For 11 films that contain indium I have computed the surface energy, ionisation energy, band gap and electron affinity with PBE, using VASP. The results are collected in the table below.

```
crystal,crystal structure,film,surface energy (J/m²),ionisation energy (eV),band gap (eV),electron affinity (eV)
Sc5InN6(100),C2/m,13.7 Å,1.172,3.794,0.25,3.54
Ga2In2AsP3(11-20),R3m,6.1 Å,0.570,5.212,0.56,4.65
YSc2In2N5(110),C2/m,9.4 Å,1.795,3.959,0.65,3.31
Sc4InN5(010),Immm,6.8 Å,1.047,3.820,0.72,3.10
In3AsP2(010),Imm2,12.8 Å,0.574,5.035,0.73,4.30
Ga2In3Sb2As3(11-20),R3m,8.8 Å,0.368,4.777,0.77,4.01
Al4InSb5(11-20),R3m,8.9 Å,0.467,4.801,0.80,4.00
GaIn5P6(10-10),P31m,12.5 Å,0.530,5.204,1.18,4.02
Ga2InAsP2(100),Imm2,8.1 Å,0.565,5.125,1.25,3.88
GaIn4P5(11-20),R3m,8.3 Å,0.555,5.269,1.31,3.96
InAgS2(110),I-42d,6.3 Å,0.344,5.869,1.49,4.38
```

There is a tendency, though not a strict one, for the surface energy to decrease as the band gap increases. I note an exception in Ga2InAsP2(100) and Ga2In3Sb2As3(11-20). Although Ga2InAsP2(100) has a larger band gap (1.25 eV) than Ga2In3Sb2As3(11-20) (0.77 eV), its surface energy of 0.565 J/m² is higher than the 0.368 J/m² found for Ga2In3Sb2As3(11-20).

Sc4InN5(010) and Ga2In2AsP3(11-20) also run against the tendency: the band gap is 0.72 eV for Sc4InN5(010) and 0.56 eV for Ga2In2AsP3(11-20), yet the surface energy is 1.047 J/m² for Sc4InN5(010) and 0.570 J/m² for Ga2In2AsP3(11-20), so the surface energy of Sc4InN5(010) is higher. Of the crystals in the table, YSc2In2N5(110) has the highest surface energy, 1.795 J/m², and InAgS2(110) the lowest, 0.344 J/m². The mean surface energy is 1.338 J/m² for the 3 crystals that contain scandium and 0.497 J/m² for all the others.